The following table gives calculated values of maximum zone-centre phonon frequency without LO shift and bulk modulus for 14 crystals of space group Cm. All values were obtained with PET-OMat-S in UPET.

| crystal | max. phonon at Γ, no LO shift (cm⁻¹) | bulk modulus (GPa) |
|---|---|---|
| SiSnC8 | 1119 | 260.7 |
| Ti3W3C5 | 727 | 221.7 |
| YSc4AlN6 | 626 | 184.3 |
| TaCo3Cu2 | 271 | 169.7 |
| Si3Pb2C5 | 806 | 148.8 |
| Al4Cu4PdSn | 370 | 103.7 |
| Al5GaSbP5 | 429 | 72.9 |
| Al5In2Sb5P2 | 381 | 50.4 |
| MgFeSe2 | 292 | 48.8 |
| AlIn2SbAs2 | 324 | 48.5 |
| Zn3Cd3Te5Se | 184 | 38.6 |
| Cd5HgTe5S | 227 | 36.3 |
| Mg3Cd4Te6Se | 268 | 35.4 |
| Hg6Te5S | 214 | 34.5 |

The bulk modulus is highest for SiSnC8, at 260.7 GPa, and lowest for Hg6Te5S, at 34.5 GPa. Crystals with a higher bulk modulus tend, on the whole, to have a higher maximum zone-centre phonon frequency without LO shift as well. One departure concerns TaCo3Cu2 and Al5In2Sb5P2. With a bulk modulus of 169.7 GPa, TaCo3Cu2 exceeds Al5In2Sb5P2 (50.4 GPa), while its maximum zone-centre phonon frequency without LO shift, at 271 cm⁻¹, is lower than that of Al5In2Sb5P2, at 381 cm⁻¹. A mean bulk modulus of 210.4 GPa is found for the 3 crystals that contain carbon, as against 74.8 GPa for the rest of the table.